Calculated net spin moment per atom and density of states near the Fermi level of crystals of space group R-3m

Using FLEUR MaX-R8.1 with WC, the net spin moment per atom and density of states near the Fermi level were calculated for 15 crystals of space group R-3m, and the table below gives the values. Structural relaxation had already been done with PBEsol, and the calculations use those structures.

```
crystal     net moment per atom (μB)  DOS within 0.2 eV of the Fermi level (states/eV per atom)
Co6Cu                          1.353                                                      0.974
ZrCrN2                         0.503                                                      0.210
NiPtO2                         0.262                                                      0.475
FePd3                          0.947                                                      0.968
CoNiPt4Ru2                     0.479                                                      1.435
Ga2Fe4Co                       1.217                                                      0.788
FePt3                          0.873                                                      0.995
CoPd                           1.089                                                      1.102
Li3Ce2Ag                       0.371                                                      2.440
Fe2Co3Pt3                      1.509                                                      0.984
Co4Rh                          1.433                                                      1.275
Al3Co                          0.124                                                      0.504
FeCo3                          1.770                                                      1.140
CoW                            0.201                                                      1.109
KNdTe2                         0.750                                                      3.986
```

Among these crystals, the highest density of states near the Fermi level belongs to KNdTe2 (3.986 states/eV per atom) and the lowest density of states near the Fermi level to ZrCrN2 (0.210 states/eV per atom). No clear relation between net spin moment per atom and density of states near the Fermi level appears in this table.